The table lists the maximum shift of a host atom, gap between filled and empty levels and outward shift of the neighbours of 8 point defects in crystals that contain selenium, calculated with rev-vdW-DF2 in VASP.

```
crystal,crystal structure,defect,max. shift of a host atom (Å),gap between filled and empty levels (eV),mean outward shift of neighbours (Å)
In2TeSe,P3m1,"In vacancy (site 3 of 4), cell of 31 atoms",1.046,0.00,-0.6
Sb4Se3S3,P2_1/m,"Sb vacancy (next to 5 S and 1 Se), cell of 39 atoms",0.657,0.00,0.1
GeSb2Te2Se2,R3m,"Sb vacancy (site 2 of 2), cell of 27 atoms",0.497,0.00,0.0
Mo4Se3S5,P3m1,"Mo-on-Se antisite (site 3 of 3), cell of 36 atoms",0.111,0.00,-0.1
W2SeS3,P3m1,"W-on-S antisite (site 1 of 3), cell of 24 atoms",0.104,0.00,-0.1
Mo4Te4Se3S,Pm,"Se vacancy (site 3 of 3), cell of 23 atoms",0.057,0.00,0.0
Mo2TeSe2S,P3m1,"S-on-Te antisite, cell of 24 atoms",0.054,0.54,-0.1
W2Mo2Te3Se5,P3m1,"Mo-on-W antisite (next to 6 Se), cell of 36 atoms",0.005,0.08,0.0
```

Of all entries, the In vacancy in In2TeSe has the largest maximum shift of a host atom, at 1.046 Å. The Mo-on-W antisite in W2Mo2Te3Se5 has the smallest, at 0.005 Å. A larger gap between filled and empty levels generally goes with a smaller maximum shift of a host atom. Compare the S-on-Te antisite in Mo2TeSe2S and the Mo-on-W antisite in W2Mo2Te3Se5. The gap between filled and empty levels is larger for the S-on-Te antisite in Mo2TeSe2S (0.54 eV) than for the Mo-on-W antisite in W2Mo2Te3Se5 (0.08 eV), while the maximum shift of a host atom is larger for the S-on-Te antisite in Mo2TeSe2S (0.054 Å) than for the Mo-on-W antisite in W2Mo2Te3Se5 (0.005 Å).